Calculated lattice parameter a and band gap of crystals with the zinc-blende structure

Using VASP, the lattice parameter a and band gap of 8 crystals with the zinc-blende structure were calculated with rev-vdW-DF2. The results are tabulated below.

```
crystal,a (Å),band gap (eV)
BeSe,5.1644,2.626
SnO,5.4430,0.000
CuSe,5.4701,0.000
YCl,6.1732,0.000
GeSe,6.3061,0.000
SnSe,6.7307,0.000
PbSe,6.8466,0.502
BiI,7.4855,0.000
```

Across the table, the band gap shows no clear dependence on the lattice parameter a. The largest lattice parameter a in the table is found for BiI (7.4855 Å), the smallest for BeSe (5.1644 Å).